## A comparison of transverse speed of sound, formation energy and longitudinal speed of sound across crystals of space group Amm2

Using PET-OMAD-S in UPET, I worked out the transverse speed of sound, formation energy and longitudinal speed of sound for 12 crystals of space group Amm2, and these calculated values make up the table below.

| crystal | transverse speed of sound (km/s) | formation energy (eV/atom) | longitudinal speed of sound (km/s) |
|---|---|---|---|
| GePb4C3 | 1.816 | 1.31 | 3.5 |
| Cu3AgPt2 | 1.935 | -0.04 | 4.2 |
| Al4Sb3P | 2.701 | -0.18 | 4.9 |
| TaNbSi2 | 2.525 | -0.40 | 5.3 |
| Ta2Si3Ge | 3.296 | -0.42 | 5.6 |
| La2CdGe | 1.567 | -0.59 | 3.3 |
| Zr2TiMoSi8 | 4.082 | -0.61 | 7.1 |
| Ti10SiGe5 | 3.506 | -0.78 | 6.2 |
| Ca4InAuN2 | 2.253 | -0.79 | 4.1 |
| Ta5NbC3N3 | 3.496 | -0.80 | 6.2 |
| TaVWN3 | 3.842 | -1.03 | 6.7 |
| HfTaNb4N6 | 3.900 | -1.42 | 6.9 |

The formation energy is highest for GePb4C3, at 1.31 eV/atom, and lowest for HfTaNb4N6, at -1.42 eV/atom. Broadly speaking, the transverse speed of sound falls as the formation energy rises, though there are some exceptions. Al4Sb3P goes against this. Its formation energy is higher than that of La2CdGe (-0.18 eV/atom against -0.59 eV/atom), yet its transverse speed of sound is higher (2.701 km/s against 1.567 km/s). The 4 crystals that contain nitrogen have a mean formation energy of -1.01 eV/atom, whereas the others have a mean of -0.21 eV/atom. Ca4InAuN2 (formation energy -0.79 eV/atom) and Ta5NbC3N3 (formation energy -0.80 eV/atom) are nearly identical in formation energy but not in transverse speed of sound, which is 2.253 km/s and 3.496 km/s respectively.